## A table of band gaps for crystals that contain zinc

We calculated the band gaps of 7 crystals that contain zinc with PW91. The calculations used PySCF. The table gives the results. The crystal structures were relaxed with PBE beforehand. The mean atomic mass follows directly from the composition. It is not computed.

\begin{tabular}{lrr}
\hline
crystal & band gap (eV) & mean atomic mass (u) \\
\hline
NbZn3 (Cu3Au type) & 0.00 & 72.26 \\
ZnTe (P6\_422) & 0.27 & 96.49 \\
ZnTe (wurtzite) & 1.08 & 96.49 \\
ZnRhIrGe (F-43m) & 0.00 & 108.28 \\
ZnTe (NiAs type) & 0.00 & 96.49 \\
ZnSe (wurtzite) & 1.16 & 72.18 \\
ZnS (wurtzite) & 2.02 & 48.72 \\
\hline
\end{tabular}

The band gap largely runs against the mean atomic mass. Crystals with a higher mean atomic mass mostly show a smaller band gap. An exception is ZnTe (P6_422). Its mean atomic mass of 96.49 u is higher than the 72.26 u of NbZn3. Its band gap of 0.27 eV is larger than the 0.00 eV of NbZn3. Consider ZnS 2.02 eV, ZnSe 1.16 eV, ZnTe (wurtzite) 1.08 eV. Here one element is replaced by the next one down its group. Each step lowers the band gap. Compare NbZn3 and ZnSe. Their mean atomic masses, 72.26 u and 72.18 u, are almost equal. Their band gaps, 0.00 eV and 1.16 eV, are clearly different.